Gap between filled and empty levels and distance to the site's neighbours of bismuth-doped crystals

Here, 8 bismuth-doped crystals are listed with their gap between filled and empty levels and distance to the site's neighbours. Each value was computed with PBE in the unnamed plane-wave code.

```
crystal     crystal structure                             defect  gap between filled and empty levels (eV)  mean distance to neighbours (Å)
Sb2Te3                      –  Bi-doped, sheet, cell of 35 atoms                                       0.0                             3.03
SiGe3Sn2N8               R-3m         Bi-doped, cell of 28 atoms                                       0.0                             2.18
Si3GeO8                  P2/m         Bi-doped, cell of 48 atoms                                       0.1                             2.13
Cd2GeSnO6                  R3         Bi-doped, cell of 40 atoms                                       0.0                             2.18
Si2GeO6                    C2         Bi-doped, cell of 36 atoms                                       0.4                             2.13
Mg2As2O7                 C2/m         Bi-doped, cell of 33 atoms                                       1.9                             2.01
Rb2NiTe2                 Immm         Bi-doped, cell of 35 atoms                                       0.2                             2.62
La4MgS6O               P6_3mc         Bi-doped, cell of 48 atoms                                       0.0                             2.89
```

The columns for distance to the site's neighbours and gap between filled and empty levels show a trend. The gap between filled and empty levels mostly decreases as the distance to the site's neighbours increases. The trend does not hold for Bi-doped Rb2NiTe2 and Bi-doped SiGe3Sn2N8. Bi-doped Rb2NiTe2 has a distance to the site's neighbours of 2.62 Å, while Bi-doped SiGe3Sn2N8 has 2.18 Å. However, Bi-doped Rb2NiTe2 has a gap between filled and empty levels of 0.2 eV, which is larger than the 0.0 eV of Bi-doped SiGe3Sn2N8.